The 8 crystals that contain oxygen in the table below are compared by their band gaps, which were computed with SIESTA at the revPBE+D3 level. All calculations were done on structures that had previously been relaxed with r2SCAN. Unlike the other columns, the mean atomic mass was not calculated but taken from the formula of each crystal.

```
crystal             band gap (eV)  mean atomic mass (u)
PbO2 (rutile)               0.000                    80
SiPbO4 (I4_1md)             0.531                    50
BaSn2PbO6 (P4/mmm)          0.940                    68
BaCaSn2O6 (P4/mmm)          1.089                    51
Si3PbO8 (Immm)              1.918                    35
Si3SnO8 (P-4m2)             3.777                    28
Si3GeO8 (P-4m2)             5.178                    24
SiO2 (rutile)               5.462                    20
```

There is a tendency in the table for a higher mean atomic mass to go together with a smaller band gap, even if not every crystal fits it. An example that breaks the trend is BaSn2PbO6, whose mean atomic mass of 68 u is higher than the 50 u of SiPbO4, but whose band gap of 0.940 eV is larger than the 0.531 eV of SiPbO4.